Calculated volume per atom and effective electron mass for crystals of space group Cm

This table holds volume per atom and effective electron mass for 9 crystals of space group Cm, each obtained from PBEsol calculations run in the unnamed code.

| crystal | volume per atom (Å³) | electron mass (mₑ) |
|---|---|---|
| Al2Ga2Sb3As | 27.2 | 0.049 |
| ZrHfSi2C4 | 12.6 | 0.695 |
| CaCu2SnSe3S | 24.2 | 0.108 |
| Ca5CdO6 | 15.9 | 0.417 |
| MgZnO2 | 11.8 | 0.261 |
| Sc2AlGaN4 | 10.1 | 0.390 |
| Mg2Cd3Te3Se2 | 30.9 | 0.109 |
| Zn2AlAgSeS3 | 20.7 | 0.166 |
| Ag10P2S8ICl3 | 21.1 | 0.210 |

The volume per atom is largest for Mg2Cd3Te3Se2 at 30.9 Å³ and smallest for Sc2AlGaN4 at 10.1 Å³. The effective electron mass and the volume per atom tend to move in opposite directions across the table. The trend breaks for ZrHfSi2C4 and Sc2AlGaN4. Although the effective electron mass of ZrHfSi2C4 is larger, at 0.695 mₑ against 0.390 mₑ, its volume per atom of 12.6 Å³ is larger than the 10.1 Å³ of Sc2AlGaN4.

The calculations leave open whether all of these crystals can be made. A few exist only on paper.